Listed below are the band gap and maximum atomic spin moment of 10 crystals of space group R3, each of them calculated at the revPBE level with GPAW. The geometries were not relaxed anew here, but taken from an earlier relaxation with PBEsol. These results say nothing about whether each crystal can be made in practice, and some of the structures considered are purely hypothetical.

```
crystal,band gap (eV),max. spin moment of an atom (μB)
LaFeSb2O6,1.135,3.910
BaTiFe2O6,0.838,3.664
GaFe3O6,0.503,3.678
InFe3O6,0.484,3.737
AlFe3O6,0.408,3.665
TiAl2BiO6,0.000,0.751
NbCr2AlSe6,0.000,2.551
Fe4Si3Sn,0.000,1.405
Fe4Si3Pb,0.000,1.534
MnFeSb2O6,0.000,3.589
```

There is a general tendency for the band gap to increase along with the maximum atomic spin moment: a larger maximum atomic spin moment usually goes together with a larger band gap. The comparison between InFe3O6 and BaTiFe2O6 does not fit this picture. The maximum atomic spin moment of InFe3O6 is 3.737 μB, larger than the 3.664 μB of BaTiFe2O6, but the band gap of InFe3O6 is smaller, at 0.484 eV compared with 0.838 eV. A steady rise in the maximum atomic spin moment is found along AlFe3O6 3.665 μB, GaFe3O6 3.678 μB, InFe3O6 3.737 μB, where one element is exchanged for the next one down its group.